For 15 crystals of three elements I computed Young's modulus, Poisson's ratio, transverse speed of sound and longitudinal speed of sound at the HSE06 level in VASP. The table gives the values.

| crystal | Young's modulus (GPa) | Poisson's ratio | transverse speed of sound (km/s) | longitudinal speed of sound (km/s) |
|---|---|---|---|---|
| YBiO3 (P-3m1) | 100 | 0.383 | 2.12 | 4.87 |
| MgCdS2 (P-4m2) | 54 | 0.350 | 2.39 | 4.99 |
| CuScO2 (R-3m) | 132 | 0.349 | 3.29 | 6.83 |
| GaAgSe2 (I-42d) | 53 | 0.341 | 1.88 | 3.82 |
| MgZnO2 (P3m1) | 132 | 0.338 | 3.41 | 6.90 |
| MgZnS2 (P3m1) | 68 | 0.333 | 2.93 | 5.84 |
| Mg4Se3S (P-43m) | 49 | 0.331 | 2.48 | 4.92 |
| CsPbBr3 (cubic perovskite) | 23 | 0.310 | 1.38 | 2.62 |
| TiIrSb (half-Heusler) | 202 | 0.306 | 2.71 | 5.11 |
| KTaO3 (R-3) | 94 | 0.305 | 2.50 | 4.72 |
| ScInS2 (R-3m) | 73 | 0.266 | 2.66 | 4.71 |
| Cs2PtCl6 (Fm-3m) | 14 | 0.266 | 1.18 | 2.09 |
| NaTaO3 (cubic perovskite) | 314 | 0.260 | 4.27 | 7.50 |
| BaZrO3 (cubic perovskite) | 254 | 0.244 | 4.05 | 6.96 |
| CsZnSb (P-6m2) | 42 | 0.224 | 1.89 | 3.17 |

On the whole, a higher longitudinal speed of sound goes with a higher transverse speed of sound in this table. MgCdS2 and ScInS2 are an exception. MgCdS2 has the higher longitudinal speed of sound (4.99 km/s against 4.71 km/s). Yet its transverse speed of sound is lower, at 2.39 km/s against 2.66 km/s. The largest value of longitudinal speed of sound in this set, 7.50 km/s, is that of NaTaO3. The smallest, 2.09 km/s, is that of Cs2PtCl6. For the 3 crystals that contain caesium, the longitudinal speed of sound averages 2.63 km/s. For all other crystals in the table it averages 5.60 km/s.